Below are the density of states near the Fermi level and work function of 13 films with (001) faces. We calculated them with WC, using SIESTA. The calculations used structures already relaxed with a different method, PBEsol.

| crystal | crystal structure | film | DOS within 0.2 eV of the Fermi level (states/eV per atom) | work function (eV) |
|---|---|---|---|---|
| TiAlW(001) | Fmm2 | 7.0 Å | 1.36 | 4.3 |
| Fe(001) | – | 13 Å, Fe at the surface | 1.09 | 3.5 |
| TiSi(001) | Pnma | 9.9 Å | 0.84 | 3.8 |
| Fe2CoPt(001) | Cmcm | 4.1 Å | 0.79 | 4.8 |
| MnCu2Sn(001) | Cmcm | 4.3 Å | 0.53 | 4.3 |
| Nb3Al4W3Si8(001) | – | 12 Å, Al at the surface | 0.49 | 3.1 |
| Fe2MoB4(001) | Immm | 12.5 Å | 0.48 | 4.3 |
| Nb3W3Si8As4(001) | – | 12 Å, As at the surface | 0.45 | 4.7 |
| NiSbSe(001) | P2_13 | 9.0 Å | 0.45 | 4.5 |
| NbWSi4(001) | – | 12 Å, Si at the surface | 0.43 | 4.2 |
| Al9Pt2(001) | P2_1/c | 8.8 Å | 0.35 | 4.2 |
| AlAu(001) | Pnma | 9.4 Å | 0.33 | 4.2 |
| HfC(001) | rock salt | 18.4 Å | 0.12 | 4.0 |

These crystals show no clear relation between work function and density of states near the Fermi level. The density of states near the Fermi level ranges from 0.12 states/eV per atom for HfC(001) to 1.36 states/eV per atom for TiAlW(001).